Data set on point defects in crystals that contain aluminium, with maximum atomic spin moment and gap between filled and empty levels

Listed are 9 point defects in crystals that contain aluminium with their maximum atomic spin moment and gap between filled and empty levels, as calculated in the unnamed plane-wave code with r2SCAN+D4. The structures used here came from an earlier relaxation with r2SCAN.

```
crystal,crystal structure,defect,max. spin moment of an atom (μB),gap between filled and empty levels (eV)
Zn3Al2Se6,R3,16.7% In,0.23,0.00
GaAlAs2,I-42d,"Ga-on-As antisite, cell of 40 atoms",0.27,0.06
AlN,wurtzite,"N vacancy, cell of 47 atoms",0.05,0.66
GaAl3N4,Pm,"Cd-doped, cell of 32 atoms",0.40,0.21
Al2Ga3InN6,Cm,"Ga vacancy (site 3 of 3), cell of 35 atoms",0.53,0.07
Al2GaInO6,R3,"Al vacancy (site 2 of 2), cell of 39 atoms",0.50,0.23
AlGa2N3,Cm,"N vacancy (site 3 of 6), cell of 35 atoms",0.07,0.00
AlGa3O6,R3,"Ga vacancy (site 3 of 3), cell of 39 atoms",0.59,0.30
ZnAl2Se4,I-4,"Al vacancy (site 1 of 2), cell of 34 atoms",0.24,0.77
```

The gap between filled and empty levels and the maximum atomic spin moment did not follow each other in any clear way here. Averaged over the 6 crystals that contain gallium, the gap between filled and empty levels was 0.14 eV. For the rest it was 0.48 eV.